## Crystals of space group I-4: formation energy, transverse speed of sound, elastic constant C11 and elastic constant C33

For 17 crystals of space group I-4, the formation energy, transverse speed of sound, elastic constant C11 and elastic constant C33 were calculated with SevenNet-0, using SevenNet. The results are given in the following table.

| crystal | formation energy (eV/atom) | transverse speed of sound (km/s) | C11 (GPa) | C33 (GPa) |
|---|---|---|---|---|
| ZrHfGe2O8 | −2.5902 | 3.365 | 365 | 296.3 |
| YTaSi2O8 | −2.9218 | 3.678 | 349 | 249.1 |
| Ti2SiGeO8 | −2.5027 | 3.210 | 399 | 199.3 |
| SiGeSn2O8 | −1.8119 | 2.648 | 331 | 183.9 |
| HfZn4SiO8 | −2.1002 | 2.283 | 133 | 150.2 |
| Si9Sn | 0.0327 | 3.671 | 125 | 120.5 |
| Al5As4P | −0.5264 | 3.296 | 117 | 110.2 |
| InCu2BTe4 | −0.0740 | 1.465 | 62 | 66.0 |
| SiGeO4 | −2.2425 | 2.894 | 66 | 65.6 |
| In5As4P | −0.2250 | 1.878 | 66 | 64.1 |
| NiCu2PbS4 | −0.2473 | 1.382 | 76 | 63.2 |
| ZnAlGaSe4 | −0.7493 | 2.116 | 53 | 55.9 |
| MgGa2Se4 | −0.7978 | 2.004 | 46 | 51.7 |
| MgAlGaSe4 | −0.9016 | 2.127 | 48 | 51.1 |
| ZnAgPO4 | −1.6383 | 2.009 | 84 | 50.9 |
| AlGaCdSe4 | −0.7292 | 1.825 | 40 | 43.3 |
| SnSiO4 | −2.0965 | 2.237 | 47 | 39.5 |

The transverse speed of sound ranges from 1.382 km/s for NiCu2PbS4 to 3.678 km/s for YTaSi2O8. A higher transverse speed of sound mostly goes together with a higher elastic constant C11 in this table.

Against the tendency, SnSiO4 shows a higher transverse speed of sound than NiCu2PbS4 (2.237 km/s against 1.382 km/s) together with a lower elastic constant C11 (47 GPa against 76 GPa). Another exception is found for MgAlGaSe4 and In5As4P. Although MgAlGaSe4 has the higher transverse speed of sound (2.127 km/s, against 1.878 km/s for In5As4P), its elastic constant C11 of 48 GPa is lower than that of In5As4P, which is 66 GPa. Although YTaSi2O8 and Si9Sn are close in transverse speed of sound, at 3.678 km/s and 3.671 km/s, their elastic constant C11 is 349 GPa and 125 GPa respectively.